Values of band gaps are given for 8 crystals of space group Imm2 that contain tellurium. They were obtained from LDA calculations run in SIESTA. Before the calculations reported here, each structure was relaxed using r2SCAN. The mean atomic mass is not a calculated result. It follows from the chemical formula.

```
crystal      band gap (eV)  mean atomic mass (u)
PtGe2Te2Se           0.000                 112.4
GaBiTeS2             0.864                  94.1
Mg2Zn2CdTe5          1.313                  93.0
CuGe2Te2Se           0.000                  90.5
Sc2GeTe3Se           0.231                  89.2
GaSbTeS2             0.000                  76.6
GaInTeS2             1.691                  75.3
GaAsTeS2             0.000                  67.3
```

Averaged over the 3 crystals that contain selenium, the band gap is 0.077 eV. The average over the others is 0.774 eV. The mean atomic mass does not follow the band gap in any consistent way here.